This table lists the effective hole mass and band gap of 7 crystals of two elements, which I calculated with LDA in GPAW. The geometries were relaxed with rev-vdW-DF2 in a separate step before I ran these calculations. Unlike the other columns, the mean atomic mass needs no calculation beyond the formula.

| crystal | hole mass (mₑ) | band gap (eV) | mean atomic mass (u) |
|---|---|---|---|
| MnI2 (C2/m) | 0.64 | 0.9 | 102.9 |
| WS2 (P6_3/mmc) | 0.69 | 0.9 | 82.7 |
| ZrS2 (CdI2 type) | 0.75 | 0.6 | 51.8 |
| PbI2 (Cmce) | 0.79 | 2.1 | 153.7 |
| WSe2 (P6_3/mmc) | 0.90 | 0.9 | 113.9 |
| PbBr2 (Pnma) | 1.07 | 2.2 | 122.3 |
| NiCl2 (R-3m) | 1.22 | 0.6 | 43.2 |

The effective hole mass is largest for NiCl2, at 1.22 mₑ, and smallest for MnI2, at 0.64 mₑ. The effective hole mass and the band gap appear unrelated in this set of crystals.